The table below lists the formation energy, band gap and volume per atom of 8 crystals of space group R-3m that contain sulfur, all calculated with PBEsol in CP2K 2026.2.

```
crystal,formation energy (eV/atom),band gap (eV),volume per atom (Å³)
CaSnS2,-1.290,1.1,23.977
ZnPbS2,-0.494,0.0,20.776
CaPbS2,-1.357,1.6,24.706
RbYS2,-1.959,2.2,26.681
CsLuS2,-1.893,2.0,26.856
CaGeS2,-1.208,1.5,21.313
HgSbS2,-0.143,0.0,22.869
BaCaS2,-2.105,1.8,27.088
```

A larger volume per atom tended to go with a lower formation energy in this table. Against this tendency, the formation energy of CsLuS2 (-1.893 eV/atom) was higher than that of RbYS2 (-1.959 eV/atom), even though CsLuS2 had the larger volume per atom (26.856 Å³ against 26.681 Å³). The series CaGeS2 21.313 Å³, CaSnS2 23.977 Å³, CaPbS2 24.706 Å³ showed the volume per atom rising at each step down the group.

The band gaps were calculated with PBEsol, which usually gives smaller values than measurement.